**Calculated minimum direct gaps of crystals that contain silicon**

The table below lists the minimum direct gaps of 9 crystals that contain silicon, as calculated with PBEsol in CP2K. All calculations start from geometries that had been relaxed with r2SCAN. The column for mean atomic mass follows from the formula of each crystal and does not depend on the calculations.

```
crystal            mean atomic mass (u)  minimum direct gap (eV)
Si4Ge5Sn (Imm2)                    59.4                     0.21
HfSi2N4 (Imma)                     41.5                     0.59
Ge2SiN4 (P2_1/m)                   32.8                     2.97
SiGeO4 (Cmmm)                      27.5                     2.98
Na2SrSiS4 (I-42m)                  36.2                     3.00
TiSiO4 (P-6m2)                     23.3                     3.86
SiGeO4 (P6_3mc)                    27.5                     4.26
Ca2SiO4 (Pnma)                     24.6                     4.31
Al2SiO5 (Pnnm)                     20.3                     5.12
```

A larger minimum direct gap is usually accompanied by a lower mean atomic mass in this table. An exception is Na2SrSiS4 compared with Ge2SiN4. Its minimum direct gap is larger: 3.00 eV versus 2.97 eV. Its mean atomic mass is higher: 36.2 u versus 32.8 u. The minimum direct gap is largest for Al2SiO5, with 5.12 eV, and smallest for Si4Ge5Sn, with 0.21 eV.